Calculated values of outward shift of the neighbours, density of states near the Fermi level, maximum shift of a host atom and defect formation energy for 10 point defects in crystals that contain silicon follow. Method: PBEsol, program: VASP.

| crystal | crystal structure | defect | mean outward shift of neighbours (Å) | DOS within 0.4 eV of the Fermi level (states/eV per atom) | max. shift of a host atom (Å) | defect formation energy (eV) |
|---|---|---|---|---|---|---|
| Ti3Ir3Si2Ge | P-6 | Si vacancy (next to 6 Ir and 3 Ti), cell of 26 atoms | -0.170 | 0.6 | 0.3 | 2.329 |
| Ti2TaNbSi8 | Cm | Si vacancy (site 3 of 6), cell of 23 atoms | -0.018 | 0.3 | 0.1 | 0.670 |
| Si3Sn2 | R3m | Si vacancy (site 2 of 6), cell of 29 atoms | -0.386 | 0.2 | 0.5 | 1.681 |
| FePtSi4 | R-3m | Pt vacancy, cell of 23 atoms | -0.044 | 0.4 | 0.1 | 3.510 |
| CeCoSi | P4/nmm | Co-on-Si antisite, cell of 24 atoms | -0.036 | 2.6 | 0.1 | 2.063 |
| Si3C | P-4m2 | C vacancy, +1.2% biaxial strain in the (001) plane, cell of 31 atoms | -0.040 | 0.2 | 0.4 | 0.924 |
| PtRuRe2Si2 | Pmn2_1 | Si vacancy (next to 3 Pt, 5 Re and 1 Ru), cell of 23 atoms | -0.123 | 0.6 | 0.5 | 2.736 |
| PtIrSi2 | Pmc2_1 | Ir vacancy, cell of 31 atoms | -0.053 | 0.2 | 0.1 | 2.483 |
| ZrHfTi2Si8 | Pm | Si vacancy (site 6 of 8), cell of 23 atoms | -0.043 | 0.3 | 0.2 | 1.408 |
| HfCoNiSi2 | I-4m2 | Ni-on-Co antisite, cell of 25 atoms | 0.010 | 0.6 | 0.0 | -0.082 |

Where the outward shift of the neighbours is larger, the maximum shift of a host atom is usually smaller. Counterexample: the C vacancy in Si3C, outward shift of the neighbours -0.040 Å, maximum shift of a host atom 0.4 Å, against the Ir vacancy in PtIrSi2, outward shift of the neighbours -0.053 Å, maximum shift of a host atom 0.1 Å. The outward shift of the neighbours is larger for the C vacancy in Si3C, the maximum shift of a host atom larger.